Here I have collected surface energy and mean nearest-neighbour distance for 15 films with (10-10) faces that contain carbon. All values were calculated with MACE-MPA-0, using MACE 0.3.16.

```
crystal          crystal structure    film  surface energy (J/m²)  mean nearest-neighbour distance (Å)
BaP2C(10-10)                  R-3m   6.0 Å                   0.06                                 1.95
VAlC2(10-10)                P6_3mc   5.7 Å                   1.54                                 1.95
TiNb2CN2(10-10)              P-3m1  10.7 Å                   2.18                                 2.07
Hf2CO(10-10)                  R-3m   5.6 Å                   2.38                                 2.11
Cr2GaC(10-10)             P6_3/mmc   4.9 Å                   2.38                                 2.13
TiCrC2(10-10)                 R-3m   3.4 Å                   2.64                                 1.99
Nb2C(10-10)              CdI2 type  10.8 Å                   2.72                                 2.16
Ta2VC3(10-10)                P-3m1   5.4 Å                   2.75                                 2.02
TaVC2(10-10)                  R-3m   5.3 Å                   2.81                                 1.99
WC(10-10)                NiAs type   5.1 Å                   2.94                                 2.14
Ta2NbC3(10-10)               P-3m1   5.4 Å                   3.01                                 2.06
Ta2C(10-10)              CdI2 type   8.0 Å                   3.19                                 2.14
ZrTaC2(10-10)                 R-3m   5.6 Å                   3.32                                 2.10
LiC6(10-10)                 P6/mmm   3.7 Å                   3.50                                 1.45
HfTi2C3(10-10)               P-3m1   5.5 Å                   3.70                                 2.00
```

Sorting by mean nearest-neighbour distance does not bring the surface energies into any recognisable order. The largest mean nearest-neighbour distance in the table belongs to Nb2C(10-10) (2.16 Å), the smallest to LiC6(10-10) (1.45 Å).